Below are the volume per atom and net spin moment per atom for 10 crystals that contain oxygen. I obtained every value from PBEsol calculations run in GPAW.

| crystal | structure | volume per atom (Å³) | net moment per atom (μB) |
|---|---|---|---|
| KTiSeO | Pmm2 | 23.14 | 0.250 |
| Rb2NiO2 | I4/mmm | 22.10 | 0.400 |
| Ba3Fe2SeO5 | P4/mmm | 16.49 | 0.729 |
| CuPb2H4Br2O4 | P4mm | 15.34 | 0.077 |
| Ba2TaFeO6 | P4/mmm | 13.26 | 0.403 |
| TiHClO | Pmm2 | 12.05 | 0.265 |
| Ti2MnSnO6 | R3 | 11.34 | 0.500 |
| Ti3VO8 | C222 | 11.21 | 0.081 |
| Al2FeBiO6 | R3 | 10.26 | 0.500 |
| HfV3O8 | P-4m2 | 9.63 | 0.250 |

I looked for a trend between net spin moment per atom and volume per atom but found none that is clear in these data. The volume per atom ranges from 9.63 Å³ for HfV3O8 to 23.14 Å³ for KTiSeO. The net spin moment per atom of Rb2NiO2, 0.400 μB, is close to that of Ba2TaFeO6, 0.403 μB. The volume per atom is not, since I get 22.10 Å³ and 13.26 Å³. Calculations of this kind do not show whether all of these crystals can be made, and some of them exist only on paper.